The table lists the work function, density of states near the Fermi level and maximum atomic spin moment of 7 films that contain nickel, calculated with vdW-DF-cx in SIESTA. Before these calculations, the structures were relaxed with a different method, PBE.

| crystal | crystal structure | film | work function (eV) | DOS within 0.2 eV of the Fermi level (states/eV per atom) | max. spin moment of an atom (μB) |
|---|---|---|---|---|---|
| Ni2Pd(11-20) | P-3m1 | 5.3 Å | 4.4 | 2.0 | 0.862 |
| NiPd(001) | Pmmn | 10.8 Å | 4.6 | 1.8 | 0.842 |
| Ni3Pt2(001) | C2/m | 8.4 Å | 4.5 | 1.7 | 0.829 |
| NiPt(11-20) | WC type | 8.2 Å | 5.0 | 1.7 | 0.874 |
| CoNiPt(001) | P2/m | 12.8 Å | 5.0 | 1.3 | 1.855 |
| FeNi(11-20) | WC type | 8.8 Å | 4.0 | 1.0 | 3.110 |
| Fe3Ni2(001) | Immm | 13.3 Å | 3.9 | 0.9 | 2.614 |

The maximum atomic spin moment ranges from 0.829 μB for Ni3Pt2(001) to 3.110 μB for FeNi(11-20). As a rule, a higher density of states near the Fermi level goes with a smaller maximum atomic spin moment, though the pattern is not strict. Ni2Pd(11-20) and Ni3Pt2(001) go against this tendency. The density of states near the Fermi level of Ni2Pd(11-20) is higher (2.0 states/eV per atom against 1.7 states/eV per atom), while its maximum atomic spin moment is larger: 0.862 μB against 0.829 μB.